Using VASP 6.6.1 at the HSE06 level, the electron affinity, minimum direct gap and ionisation energy were obtained for 14 films with (110) faces. They are listed below. The geometries used here come from relaxations with PBEsol.

| crystal | crystal structure | film | electron affinity (eV) | minimum direct gap (eV) | ionisation energy (eV) |
|---|---|---|---|---|---|
| Cs2WI2Cl4(110) | – | 7 Å, I at the surface | 4.495 | 0.318 | 4.81 |
| HgSe(110) | – | 9 Å, Se at the surface | 4.475 | 1.290 | 5.76 |
| InSb(110) | zinc blende | 6.9 Å | 4.250 | 1.415 | 4.94 |
| PbSnS2(110) | P4/mmm | 11.8 Å | 2.920 | 1.538 | 4.46 |
| AlSb(110) | zinc blende | 4.4 Å | 3.569 | 2.240 | 5.59 |
| BaSrTe2(110) | – | 9 Å, Ba at the surface | 2.118 | 2.386 | 4.38 |
| SiGe(110) | zinc blende | 3.9 Å, H-capped | 2.532 | 2.916 | 5.45 |
| NaBS2(110) | P2_1/c | 8.5 Å | 2.664 | 3.149 | 5.79 |
| ZnS(110) | zinc blende | 15.2 Å | 3.151 | 3.603 | 6.75 |
| LiTeH(110) | Pmc2_1 | 7.4 Å | 1.984 | 3.705 | 5.69 |
| LiH(110) | rock salt | 9.9 Å | 0.977 | 3.946 | 4.92 |
| PbCl2(110) | fluorite | 12.2 Å | 2.979 | 4.374 | 7.24 |
| KTi2AlO6(110) | Amm2 | 4.3 Å | 2.528 | 4.880 | 7.39 |
| MgF2(110) | – | 10 Å, F at the surface | 2.346 | 8.039 | 10.37 |

On the whole, the electron affinity is smaller where the minimum direct gap is larger. Compare PbCl2(110) with BaSrTe2(110): the minimum direct gap is 4.374 eV and 2.386 eV respectively, so PbCl2(110) has the larger minimum direct gap, yet its electron affinity is larger (2.979 eV against 2.118 eV). Likewise, KTi2AlO6(110) and LiTeH(110) do not follow the pattern. KTi2AlO6(110) has the larger minimum direct gap, 4.880 eV against 3.705 eV. Its electron affinity, however, is larger than the one obtained for LiTeH(110): 2.528 eV compared with 1.984 eV.